All of the numbers in the following table come from calculations with PBE, run in the unnamed code. They give the surface energy and net spin moment per atom of 12 films with (11-20) faces.

\begin{tabular}{lrrrr}
\hline
crystal & crystal structure & film & surface energy (J/m²) & net moment per atom (μB) \\
\hline
FeCuSeO(11-20) & P3m1 & 7.0 Å & 0.04 & 0.99 \\
CaEu(11-20) & WC type & 5.8 Å & 0.50 & 3.87 \\
La2ScFeO6(11-20) & P-6m2 & 3.8 Å & 0.56 & 0.30 \\
TiMnSbAs(11-20) & P3m1 & 3.7 Å & 0.69 & 1.10 \\
CoAg(11-20) & R-3m & 9.5 Å & 1.02 & 0.89 \\
CoPt(11-20) & R-3m & 8.1 Å & 2.00 & 1.16 \\
Co2Ni3Cu2(11-20) & R3m & 6.2 Å & 2.10 & 0.78 \\
FeCoNi(11-20) & P3m1 & 3.8 Å & 2.27 & 1.79 \\
CoRh(11-20) & WC type & 4.0 Å & 2.29 & 1.46 \\
VSi3C4(11-20) & P3m1 & 7.8 Å & 2.35 & 0.02 \\
FeCo(11-20) & R-3m & 5.1 Å & 2.36 & 2.25 \\
TiWCN(11-20) & P3m1 & 8.7 Å & 3.00 & 0.10 \\
\hline
\end{tabular}

It is worth checking whether the net spin moment per atom and the surface energy are related, but in this table there is no clear connection between them. If we sort the table by net spin moment per atom, CaEu(11-20) comes out on top with 3.87 μB, and VSi3C4(11-20) sits at the bottom with 0.02 μB.